### Results for point defects in crystals that contain oxygen: distance to the site's neighbours and substitution energy

The following table contains calculated values of the distance to the site's neighbours and substitution energy for 9 point defects in crystals that contain oxygen. The calculations were performed in SevenNet with SevenNet-0+D3(BJ).

| crystal | crystal structure | defect | mean distance to neighbours (Å) | substitution energy (eV) |
|---|---|---|---|---|
| Mg2ZnO3 | Immm | Cl-doped, cell of 30 atoms | 2.3572 | 4.441 |
| LaSc2AlO6 | R3 | Sn-doped, cell of 40 atoms | 2.1223 | 3.690 |
| La2O3 | P-3m1 | Cl-doped, cell of 30 atoms | 2.7237 | 3.185 |
| YPO4 | I4_1/amd | F-doped, cell of 36 atoms | 1.6756 | 1.474 |
| MgZnO2 | P-4m2 | Sn-doped, cell of 32 atoms | 2.2421 | 1.441 |
| TiO2 | P4_2/mnm | Ce-doped, cell of 24 atoms | 2.2133 | -0.185 |
| BaTiO3 | R3m | Hf-doped, cell of 35 atoms | 2.0427 | -1.290 |
| Ba2LaRuO6 | R-3 | F-doped, cell of 30 atoms | 2.1951 | -1.306 |
| NaLiTaNbO6 | R3 | Ca-doped, cell of 40 atoms | 2.3971 | -2.395 |

Of the crystals in the table, Cl-doped La2O3 has the largest distance to the site's neighbours, at 2.7237 Å, and F-doped YPO4 has the smallest, at 1.6756 Å. The values of substitution energy do not follow those of distance to the site's neighbours in any recognizable pattern here. Cl-doped Mg2ZnO3 and Ca-doped NaLiTaNbO6 have almost equal distances to the site's neighbours, 2.3572 Å and 2.3971 Å. Their substitution energies, however, are clearly different: 4.441 eV and -2.395 eV.

The energies listed are for neutral defects, where atoms are exchanged with the pure elements.